## Computed outward shift of the neighbours, maximum shift of a host atom and defect formation energy for hafnium vacancies in crystals that contain titanium

The entries in the table are the outward shift of the neighbours, maximum shift of a host atom and defect formation energy of 9 hafnium vacancies in crystals that contain titanium, computed with PBEsol in the unnamed plane-wave code.

```
crystal      crystal structure                                                                  defect  mean outward shift of neighbours (Å)  max. shift of a host atom (Å)  defect formation energy (eV)
HfTi3CN3                   R3m  Hf vacancy, +4.5% biaxial strain in the (0001) plane, cell of 31 atoms                                 0.099                           0.10                          3.86
HfTiGa4                  I-4m2                                            Hf vacancy, cell of 23 atoms                                -0.074                           0.16                          2.15
ZrHf2TiC2N2             P4/mmm                                            Hf vacancy, cell of 31 atoms                                 0.055                           0.14                          6.93
HfTi4N5                   R-3m                                            Hf vacancy, cell of 39 atoms                                 0.046                           0.08                          2.61
Hf3Ti3C2N4                  Cm                      Hf vacancy (next to 3 C and 3 N), cell of 35 atoms                                 0.049                           0.14                          5.19
HfTiSe4                     Pc                                            Hf vacancy, cell of 23 atoms                                 0.060                           0.75                          5.28
HfTi                        Cm                              Hf vacancy (site 3 of 3), cell of 35 atoms                                -0.039                           0.34                          2.25
Hf3TiC4                   C2/m                              Hf vacancy (site 1 of 2), cell of 31 atoms                                 0.076                           0.08                          9.59
HfTiIr2Si4                  Pm                                            Hf vacancy, cell of 31 atoms                                -0.134                           0.32                          1.27
```

If the crystals are compared in pairs, the one with the higher defect formation energy mostly has the larger outward shift of the neighbours too. The Hf vacancy in ZrHf2TiC2N2 and the Hf vacancy in HfTi3CN3 show that the rule can fail. The defect formation energy is higher for the Hf vacancy in ZrHf2TiC2N2 (6.93 eV) than for the Hf vacancy in HfTi3CN3 (3.86 eV), whereas the outward shift of the neighbours is smaller for the Hf vacancy in ZrHf2TiC2N2 (0.055 Å) than for the Hf vacancy in HfTi3CN3 (0.099 Å). If we separate the 4 crystals that contain carbon from the others, their mean defect formation energy is 6.39 eV against 2.71 eV.

We treat the defects as neutral and give their energies for the exchange of atoms with the pure elements.